### Crystals of four elements: density, minimum optical phonon frequency, maximum zone-centre phonon frequency without LO shift and mean nearest-neighbour distance

Below are the density, minimum optical phonon frequency, maximum zone-centre phonon frequency without LO shift and mean nearest-neighbour distance of 9 crystals of four elements. All values were calculated with PET-OMat-S using UPET 0.3.1.

| crystal | density (g/cm³) | min. optical phonon at Γ (cm⁻¹) | max. phonon at Γ, no LO shift (cm⁻¹) | mean nearest-neighbour distance (Å) |
|---|---|---|---|---|
| RbKSn2I6 (P4/mmm) | 3.788 | −45 | 111.3 | 3.3899 |
| Cd2GePbAs4 (I-4) | 5.806 | 36 | 231.4 | 2.5734 |
| AlGa5SbN5 (P3m1) | 5.580 | 37 | 736.3 | 2.0226 |
| Al5Sb3AsP (R3m) | 3.747 | 40 | 411.8 | 2.5385 |
| CrCd2Pt2Ru (R3m) | 10.801 | 42 | 173.3 | 2.6564 |
| Co3Ni5Si3Ge (Pm) | 7.843 | 112 | 386.8 | 2.3238 |
| TaNbV2C4 (C2/m) | 8.608 | 119 | 672.6 | 2.1475 |
| ScTiAl2O6 (P-3m1) | 3.890 | 125 | 796.0 | 1.9230 |
| Al3NiIrRu (P3m1) | 9.130 | 153 | 338.1 | 2.5438 |

RbKSn2I6 comes out on top for mean nearest-neighbour distance with 3.3899 Å, while ScTiAl2O6 sits at the bottom with 1.9230 Å. Where the mean nearest-neighbour distance is larger, the maximum zone-centre phonon frequency without LO shift is usually lower. A case that breaks the pattern is Al5Sb3AsP next to Co3Ni5Si3Ge. Its mean nearest-neighbour distance is larger, 2.5385 Å compared with 2.3238 Å, and still its maximum zone-centre phonon frequency without LO shift is higher, 411.8 cm⁻¹ compared with 386.8 cm⁻¹.

In the table above, a negative frequency stands for an imaginary one. Any imaginary frequency means the structure is not stable in this form.